In this experiment 6 crystals of space group F-43m were calculated with WC in GPAW, and their maximum atomic spin moments are set out below. Structural relaxation preceded these calculations and was done with PBEsol. Only the mean atomic mass is not a computed value. It is given by the formula of each crystal.

```
crystal	mean atomic mass (u)	max. spin moment of an atom (μB)
TaNbMn4	82	0.4
YHfFe4	82	1.7
ScHfFe4	74	1.7
SrFePbBiO6	66	2.4
Fe2CoGe	61	2.6
BaSrFeBiO6	59	2.5
```

The maximum atomic spin moment and the mean atomic mass broadly run against each other: crystals whose maximum atomic spin moment is larger mostly have a lower mean atomic mass. A departure from this is found for Fe2CoGe and BaSrFeBiO6. Although the maximum atomic spin moment of Fe2CoGe is larger (2.6 μB versus 2.5 μB), its mean atomic mass is higher (61 u versus 59 u). Fe2CoGe shows the largest maximum atomic spin moment in the table (2.6 μB), TaNbMn4 the smallest (0.4 μB).